# Density, formation energy and volume per atom computed for a set of crystals that contain aluminium

For this entry we calculated the density, formation energy and volume per atom of 16 crystals that contain aluminium, using PBE as implemented in VASP. The mean atomic mass is not a calculated result. It follows directly from the formula. A calculation like this cannot show whether each crystal can be made, and a few of them are known only on paper.

```
crystal       structure  mean atomic mass (u)  density (g/cm³)  formation energy (eV/atom)  volume per atom (Å³)
Al6AsP5            P31m                  32.6              2.5                       -0.60                21.273
AlGaIn2P4           R3m                  56.3              4.0                       -0.35                23.560
Al6GaBAs8          P3m1                  52.6              3.9                       -0.31                22.430
La2Al4Ag3Pd3       Amm2                  85.7              7.3                       -0.61                19.605
AlIn7P8           P-42m                  67.4              4.4                       -0.28                25.634
GaAl3N4          P6_3mc                  25.8              3.9                       -1.17                10.911
AlGa5Sb5As           Cm                  88.3              5.1                       -0.17                28.999
Y2Al3GaN6            Cm                  34.4              4.4                       -1.15                13.046
Al3GaIn2Sb6          C2                  92.6              4.8                       -0.14                32.106
ScAlGaInS6           Cm                  44.9              3.6                       -0.93                20.830
Sc4AlGaN6          Pmmm                  30.0              4.6                       -1.40                10.817
YAlIn2N4         I4/mmm                  50.2              6.7                       -0.45                12.519
Al3CoNiCu          P3m1                  43.7              5.9                       -0.48                12.324
AlGaIn2Sb4         Fmm2                 101.7              5.1                       -0.13                33.202
Al6Co              Immm                  31.5              3.5                       -0.13                14.901
AlFe2BiO6            R3                  44.4              6.5                       -1.59                11.268
```

Of all the entries, AlGaIn2Sb4 has the largest volume per atom, at 33.202 Å³, and Sc4AlGaN6 has the smallest, at 10.817 Å³. On the whole, the mean atomic mass goes up as the volume per atom goes up. Expect some exceptions. An exception to watch for is Al6AsP5. Its volume per atom of 21.273 Å³ is above the 12.519 Å³ of YAlIn2N4, and still its mean atomic mass (32.6 u) is lower than that of YAlIn2N4 (50.2 u). The mean volume per atom is 31.436 Å³ among the 3 crystals that contain antimony and 16.855 Å³ among the rest.